Here we turn to 7 crystals that contain tantalum, whose bulk modulus, elastic constant C13, mean nearest-neighbour distance and elastic constant C11 were calculated with PBEsol. All calculations were made in VASP, and the table below sets out the results.

```
crystal             bulk modulus (GPa)  C13 (GPa)  mean nearest-neighbour distance (Å)  C11 (GPa)
TiTaC2 (R-3m)                   301.84     171.39                               2.1814     591.62
Ta6CN2 (P-31m)                  298.52     207.82                               2.1518     477.11
TiTaW2 (P4/mmm)                 234.50     193.61                               2.7535     326.97
Li2TaPO6 (R3)                   185.74     130.54                               1.7906     349.09
LiTaO2 (P6_3/mmc)               172.96      48.84                               2.1102     478.75
Ta2Ag3 (I4/mmm)                 164.95     133.94                               2.8222     246.90
Ba2TaGaO6 (P4/mmm)              160.62      99.75                               2.1415     328.51
```

The bulk modulus tends to follow the elastic constant C13. Crystals whose elastic constant C13 is higher mostly show a higher bulk modulus, though not in every case. Compare Ta6CN2 with TiTaC2. The elastic constant C13 is 207.82 GPa for Ta6CN2 and 171.39 GPa for TiTaC2, so that of Ta6CN2 is higher. Even so, the bulk modulus of Ta6CN2, 298.52 GPa, is lower than that of TiTaC2, 301.84 GPa. The bulk modulus spans a range from 160.62 GPa for Ba2TaGaO6 up to 301.84 GPa for TiTaC2.